Take 13 crystals of two elements. Their density of states near the Fermi level, mean nearest-neighbour distance and density were worked out with optB88-vdW in VASP, and that is what the table shows.

```
crystal     structure  DOS within 0.2 eV of the Fermi level (states/eV per atom)  mean nearest-neighbour distance (Å)  density (g/cm³)
Al2Pt    antifluorite                                                       0.40                                 2.57             7.89
V3B4             Immm                                                       0.43                                 1.96             5.44
IrW              Pmma                                                       0.65                                 2.74            20.49
NiMo             Pmma                                                       0.93                                 2.60             9.78
Ti3Ru            Cmcm                                                       1.03                                 2.65             6.54
NbMo3            Cmmm                                                       0.53                                 2.73             9.70
YAu         CsCl type                                                       0.60                                 3.11            10.27
TaIr3        P6_3/mmc                                                       0.39                                 2.76            20.69
Al2Co    antifluorite                                                       0.63                                 2.44             4.17
GaIr             Pnma                                                       0.52                                 2.57            14.25
CaMg3           Fm-3m                                                       0.60                                 3.22             1.83
GeSn         wurtzite                                                       0.05                                 2.68             5.34
LaB2           P6/mmm                                                       0.59                                 2.24             6.45
```

Sorting by density of states near the Fermi level leaves the mean nearest-neighbour distances scattered, so for this set there is no clear link between them. If you run down the column, Ti3Ru has the highest density of states near the Fermi level at 1.03 states/eV per atom, and GeSn has the lowest at 0.05 states/eV per atom. With densities of states near the Fermi level of 0.60 states/eV per atom and 0.59 states/eV per atom, YAu and LaB2 are practically level, while their mean nearest-neighbour distances, 3.11 Å and 2.24 Å, differ clearly.